Using vdW-DF-cx as implemented in SIESTA, we computed the effective hole mass, band gap and mean nearest-neighbour distance of 15 crystals that contain magnesium, and the table shows them side by side.

| crystal | structure | hole mass (mₑ) | band gap (eV) | mean nearest-neighbour distance (Å) |
|---|---|---|---|---|
| MgGeO2 | Cmc2_1 | 0.90 | 1.689 | 1.9793 |
| MgZn4Se2S3 | R3m | 0.37 | 1.751 | 2.3901 |
| Mg3Zn2CdS6 | Pm | 0.57 | 2.223 | 2.4139 |
| MgGeP2 | I-42d | 0.27 | 1.459 | 2.4156 |
| Mg2ZnCdS4 | Cm | 0.48 | 2.154 | 2.4258 |
| MgSiAs2 | Pna2_1 | 0.29 | 1.541 | 2.4331 |
| Mg2Cd3Hg3S8 | P222 | 0.31 | 1.045 | 2.5017 |
| Mg5Zn3Se7S | R3m | 0.44 | 1.704 | 2.5205 |
| Mg3Zn2CdSe6 | P3m1 | 0.48 | 1.466 | 2.5260 |
| MgSnS2 | P4mm | 0.27 | 0.403 | 2.5859 |
| Mg3Zn2Cd3S8 | C2/m | 0.54 | 0.832 | 2.6033 |
| Mg2Cd3Hg3Se8 | P222 | 0.16 | 0.513 | 2.6225 |
| Mg4ZnCdAs4 | Pm | 0.30 | 0.492 | 2.6635 |
| MgZn3Te4 | P3m1 | 0.25 | 1.317 | 2.6913 |
| Mg3Te2Se | Immm | 0.53 | 0.648 | 2.8532 |

Where the band gap is larger, the mean nearest-neighbour distance is usually smaller. Mg5Zn3Se7S and MgGeP2 do not fit the pattern. The band gap of Mg5Zn3Se7S, 1.704 eV, is larger than that of MgGeP2, 1.459 eV, but its mean nearest-neighbour distance is larger: 2.5205 Å versus 2.4156 Å. No other crystal in the table reaches the band gap of Mg3Zn2CdS6, 2.223 eV, and none falls below that of MgSnS2, 0.403 eV.